Films that contain bismuth: band gap and mean nearest-neighbour distance

What follows are calculated band gap and mean nearest-neighbour distance for 17 films that contain bismuth. I did the calculations in VASP at the r2SCAN level.

| crystal | crystal structure | film | band gap (eV) | mean nearest-neighbour distance (Å) |
|---|---|---|---|---|
| LaBi(001) | rock salt | 9.8 Å | 0.000 | 3.28 |
| CaBi2(001) | Cmcm | 11.3 Å | 0.000 | 3.20 |
| Ca2AuBi(110) | Heusler | 10.6 Å | 0.305 | 3.14 |
| Na3Bi(0001) | P6_3/mmc | 4.8 Å | 0.584 | 3.09 |
| LuBi(001) | rock salt | 9.2 Å | 0.000 | 3.05 |
| Ge2BiSbTe5(010) | Cm | 6.1 Å | 1.039 | 2.77 |
| Al2GaBi3(010) | Imm2 | 6.7 Å | 0.000 | 2.75 |
| BiSI(010) | Pnma | 4.2 Å | 2.637 | 2.73 |
| CdBiS2Br(100) | C2/m | 6.6 Å | 1.131 | 2.58 |
| SrPd2BiP(110) | I4mm | 6.6 Å | 0.000 | 2.58 |
| La2BiN(100) | P4/nmm | 9.5 Å | 0.736 | 2.53 |
| InNi3Bi(11-20) | P-6m2 | 4.3 Å | 0.000 | 2.51 |
| Al3GaBiAs3(11-20) | R3m | 8.3 Å | 1.072 | 2.47 |
| Bi2SeO2(101) | I4/mmm | 3.7 Å | 1.929 | 2.28 |
| SrBi2O6(11-20) | P-31m | 11.2 Å | 1.235 | 2.12 |
| Bi2O3(010) | P2_1/c | 8.1 Å | 2.961 | 2.11 |
| BiVO4(110) | I4_1/amd | 7.7 Å | 2.424 | 1.82 |

The spread in mean nearest-neighbour distance is set by LaBi(001), at 3.28 Å, and BiVO4(110), at 1.82 Å. Where the mean nearest-neighbour distance is larger, the band gap is mostly smaller.

Compare Ge2BiSbTe5(010) with InNi3Bi(11-20). The mean nearest-neighbour distance of Ge2BiSbTe5(010) is 2.77 Å, that of InNi3Bi(11-20) 2.51 Å, but the band gap of Ge2BiSbTe5(010), 1.039 eV, is larger than that of InNi3Bi(11-20), 0.000 eV. Ge2BiSbTe5(010) and BiSI(010) have nearly the same mean nearest-neighbour distance (2.77 Å and 2.73 Å), but their band gaps differ clearly: 1.039 eV and 2.637 eV.